Electron affinity, band gap and ionisation energy across a set of films that contain oxygen

The table summarizes PBE results from Quantum ESPRESSO for the electron affinity, band gap and ionisation energy of 10 films that contain oxygen.

| crystal | crystal structure | film | electron affinity (eV) | band gap (eV) | ionisation energy (eV) |
|---|---|---|---|---|---|
| ZrGeO4(100) | Cmmm | 13.2 Å | 6.58 | 1.1 | 7.675 |
| Ga2O3(10-11) | R-3c | 6.3 Å | 5.16 | 2.4 | 7.590 |
| ZnSnO3(0001) | R-3 | 14.3 Å | 5.14 | 1.7 | 6.869 |
| TiO2(001) | Pnma | 9.1 Å | 4.09 | 2.5 | 6.571 |
| LiAlO2(001) | P4_12_12 | 6.3 Å | 2.49 | 3.8 | 6.311 |
| MgZnO2(11-20) | R3m | 9.8 Å | 3.67 | 1.9 | 5.542 |
| GaInCu2O4(11-20) | P-3m1 | 6.4 Å | 4.40 | 0.5 | 4.880 |
| BaLaGaO4(100) | I4mm | 6.0 Å | 2.70 | 1.2 | 3.940 |
| Li2O(111) | antifluorite | 10.7 Å | 0.98 | 3.0 | 3.934 |
| BaO(110) | rock salt | 6.0 Å | 1.64 | 0.9 | 2.492 |

Looking down the table, the crystals with a larger electron affinity mostly show a higher ionisation energy as well. GaInCu2O4(11-20) does not fit this tendency: its electron affinity is larger than that of LiAlO2(001) (4.40 eV against 2.49 eV), yet its ionisation energy is lower (4.880 eV against 6.311 eV).